Point defects in crystals that contain tungsten: maximum gap near the Fermi level, change in volume per atom and distance to the site's neighbours

The following maximum gap near the Fermi level, change in volume per atom and distance to the site's neighbours of 9 point defects in crystals that contain tungsten come from calculations I ran in VASP 6.6.1 with r2SCAN+rVV10.

```
crystal    crystal structure                      defect  max. gap near the Fermi level (eV)  change in volume (%)  mean distance to neighbours (Å)
WMoTeSe3                P3m1   V-doped, cell of 24 atoms                                0.64                -0.694                           2.4998
WSeS                   P-6m2   P-doped, cell of 24 atoms                                0.72                -0.633                           2.4262
WMo3Te4S4                 Pm  Ta-doped, cell of 24 atoms                                0.56                 0.692                           2.6029
WMoSe2S2                P3m1  Ta-doped, cell of 24 atoms                                0.48                 0.531                           2.4978
W4TeSe7                 P3m1   P-doped, cell of 36 atoms                                0.20                -0.595                           2.4112
W2Te2SeS                P3m1  Sb-doped, cell of 24 atoms                                0.60                -0.172                           2.7734
W4TeSe3S4                 Pm                      25% Cr                                0.34                -2.196                           2.3930
WTe2                P6_3/mmc  Bi-doped, cell of 24 atoms                                0.75                 0.194                           2.8630
WSe2                P6_3/mmc  Sb-doped, cell of 24 atoms                                1.05                 1.459                           2.7529
```

As a rule, a larger distance to the site's neighbours goes with a larger maximum gap near the Fermi level in this table, with some exceptions. Ta-doped WMo3Te4S4 and P-doped WSeS go against this: Ta-doped WMo3Te4S4 has the larger distance to the site's neighbours of the two (2.6029 Å against 2.4262 Å), yet its maximum gap near the Fermi level is smaller (0.56 eV against 0.72 eV). At the top end of distance to the site's neighbours is Bi-doped WTe2 with 2.8630 Å. At the bottom end is W4TeSe3S4 with 25% Cr with 2.3930 Å.